Here we look at 9 crystals of space group P2_1/c. For each one, the table gives the effective hole mass, effective electron mass, volume per atom and minimum direct gap as calculated with rVV10 using the unnamed plane-wave code.

\begin{tabular}{lrrrr}
\hline
crystal & hole mass (mₑ) & electron mass (mₑ) & volume per atom (Å³) & minimum direct gap (eV) \\
\hline
ZnH10C10N2F4 & 4.0 & 2.67 & 9.585 & 2.70 \\
H4CSN2 & 3.1 & 0.73 & 11.641 & 4.07 \\
SnH20Se2C8Cl4 & 2.8 & 1.53 & 11.668 & 2.26 \\
H2C4NO & 2.4 & 2.75 & 10.490 & 2.98 \\
SnHCl2 & 1.8 & 1.38 & 24.464 & 2.79 \\
C5Br4 & 1.5 & 1.23 & 20.954 & 1.73 \\
ZnSi2H6 & 1.4 & 0.55 & 13.161 & 2.74 \\
PbHCl2 & 1.2 & 0.64 & 26.189 & 1.22 \\
ZnGe2H6 & 1.0 & 0.43 & 13.705 & 2.57 \\
\hline
\end{tabular}

Among these crystals, PbHCl2 has the largest volume per atom (26.189 Å³). The smallest value, 9.585 Å³, is found for ZnH10C10N2F4. Next, compare volume per atom and effective hole mass. In this table, a larger volume per atom usually goes along with a smaller effective hole mass. Exceptions do occur, such as SnHCl2 compared with ZnSi2H6. With 24.464 Å³ against 13.161 Å³, SnHCl2 has the larger volume per atom, but its effective hole mass (1.8 mₑ) is larger than that of ZnSi2H6 (1.4 mₑ). On average, the volume per atom is 10.572 Å³ for the 3 crystals that contain nitrogen and 18.357 Å³ for the remaining ones.